## The effective electron mass and band gap of crystals of four elements

Calculations with LDA in CP2K give the effective electron mass and band gap of 9 crystals of four elements, collected in the table. Prior relaxation of the structures used r2SCAN. Mean atomic masses follow from the composition and are not outputs of the calculations.

```
crystal     structure  electron mass (mₑ)  band gap (eV)  mean atomic mass (u)
Cs2ScCoBr6      P-3m1                 0.7            0.5                    85
GaBiTeS2         Imm2                 0.8            0.8                    94
La2CdNiO6         R-3                 3.0            1.1                    54
InTlB2O6          R-3                 0.4            1.5                    44
Zn2AlIn3O8       R-3m                 0.2            1.6                    45
ZnAlInO4         Imma                 0.3            2.1                    39
LaSc3Bi2O9         Cm                 1.0            2.1                    56
CsCdAs3O6          R3                 1.0            2.4                    51
CsK2NaCl4        Amm2                 0.5            3.4                    47
```

In most cases, the mean atomic mass is higher where the effective electron mass is larger. Compared with GaBiTeS2, La2CdNiO6 has a larger effective electron mass, 3.0 mₑ against 0.8 mₑ, and nevertheless a lower mean atomic mass, 54 u against 94 u. The effective electron mass spans from 0.2 mₑ for Zn2AlIn3O8 to 3.0 mₑ for La2CdNiO6. Crystals that contain indium, 3 in number, average 0.3 mₑ in effective electron mass, while the rest average 1.2 mₑ. Some of the crystals considered here are hypothetical, and calculations of this type cannot show whether they can be prepared.